Computed distance to the site's neighbours and substitution energy of selected bromine-doped crystals that contain selenium

The table below lists the distance to the site's neighbours and substitution energy of 8 bromine-doped crystals that contain selenium, as calculated with PET-OMat-S+D3(BJ) in UPET.

| crystal | crystal structure | defect | mean distance to neighbours (Å) | substitution energy (eV) |
|---|---|---|---|---|
| TiSnSeS3 | P3m1 | Br-doped, cell of 24 atoms | 2.699 | -0.729 |
| Sb4Te3Se3 | Pm | Br-doped, cell of 40 atoms | 3.200 | -0.854 |
| CdSe | rock salt | Br-doped, cell of 32 atoms | 2.941 | -0.773 |
| Ga2In2Se3S | P3m1 | Br-doped, cell of 32 atoms | 2.721 | 0.400 |
| WSeS | P-6m2 | Br-doped, cell of 24 atoms | 2.583 | 0.699 |
| W2Se3S | P3m1 | Br-doped, cell of 24 atoms | 2.609 | 1.295 |
| PtSnSe2S2 | Pm | Br-doped, cell of 24 atoms | 2.822 | -0.341 |
| Ga4TeSe2S | P3m1 | Br-doped, cell of 32 atoms | 2.696 | 0.480 |

In general, a larger distance to the site's neighbours goes together with a lower substitution energy in this set, although the relation is not strict. An exception is Br-doped Ga2In2Se3S compared with Br-doped TiSnSeS3: its distance to the site's neighbours is larger, 2.721 Å against 2.699 Å, yet its substitution energy, 0.400 eV, is higher than the -0.729 eV of Br-doped TiSnSeS3. The highest substitution energy in the table belongs to Br-doped W2Se3S (1.295 eV), the lowest to Br-doped Sb4Te3Se3 (-0.854 eV). Only neutral defects are treated, and the energies assume that atoms are exchanged with the pure elements.